Calculated change in volume per atom and distance to the site's neighbours for magnesium-doped crystals

This covers 9 magnesium-doped crystals. The change in volume per atom and distance to the site's neighbours in the table were all obtained from PBEsol calculations in VASP 6.6.1.

```
crystal	crystal structure	defect	change in volume (%)	mean distance to neighbours (Å)
AlInCu2O4	P-3m1	Mg-doped, cell of 32 atoms	1.2	1.90
Al2GaN3	Cmc2_1	Mg-doped, cell of 24 atoms	1.1	2.04
Si3Ge4Sn	P-43m	Mg-doped, cell of 32 atoms	-0.2	2.55
AlAs	zinc blende	Mg-doped, cell of 32 atoms	0.9	2.57
Si3Ge2Sn	P3m1	Mg-doped, cell of 24 atoms	-0.8	2.57
In2SbP	R3m	Mg-doped, cell of 28 atoms	-1.0	2.67
ScNi2	cubic Laves	Mg-doped, cell of 24 atoms	-0.5	2.84
Zn3Al5	P2/m	Mg-doped, cell of 32 atoms	1.4	2.85
Ag	fcc	Mg-doped, cell of 27 atoms	0.4	2.87
```

Of all the crystals listed, Mg-doped Ag has the largest distance to the site's neighbours and Mg-doped AlInCu2O4 the smallest distance to the site's neighbours: 2.87 Å and 1.90 Å, respectively. I don't see any clear relation between the distance to the site's neighbours and the change in volume per atom in this table. For the 4 crystals that contain aluminium, the mean distance to the site's neighbours is 2.34 Å. For all the others it is 2.70 Å. Mg-doped ScNi2 and Mg-doped Zn3Al5 have nearly the same distance to the site's neighbours (2.84 Å and 2.85 Å), but clearly different values of change in volume per atom: −0.5 % and 1.4 %.